Results for crystals of space group R3: formation energy, band gap and lattice parameter c

The formation energy, band gap and lattice parameter c of 8 crystals of space group R3 were obtained from mBEEF calculations performed with VASP 6.6.1 and are collected in the table.

| crystal | formation energy (eV/atom) | band gap (eV) | c (Å) |
|---|---|---|---|
| La2MgHfO6 | -3.6673 | 4.9 | 13.864 |
| MgSc2HfO6 | -3.6420 | 5.1 | 14.264 |
| Lu2MgHfO6 | -3.6289 | 5.5 | 14.399 |
| MgHfAl2O6 | -3.3561 | 6.1 | 13.293 |
| NaLiIr2O6 | -1.1336 | 0.0 | 12.910 |
| LiCuIr2O6 | -0.9316 | 0.0 | 13.413 |
| LiAgIr2O6 | -0.7771 | 0.0 | 13.261 |
| LiAuIr2O6 | -0.6352 | 0.0 | 13.704 |

Among the crystals listed, the formation energy is highest for LiAuIr2O6, at -0.6352 eV/atom, and lowest for La2MgHfO6, at -3.6673 eV/atom. Where the formation energy is higher, the band gap is mostly smaller. Not every pair fits. For MgHfAl2O6 the formation energy is -3.3561 eV/atom and the band gap is 6.1 eV. For La2MgHfO6 they are -3.6673 eV/atom and 4.9 eV. The band gap of MgHfAl2O6 is larger, although its formation energy is higher. Along the series LiCuIr2O6 -0.9316 eV/atom, LiAgIr2O6 -0.7771 eV/atom, LiAuIr2O6 -0.6352 eV/atom, obtained by replacing one element with its heavier group homologues, a steady rise in the formation energy is observed. Averaged over the 4 crystals that contain iridium, the formation energy is -0.8694 eV/atom. For the remaining crystals, the average is -3.5736 eV/atom.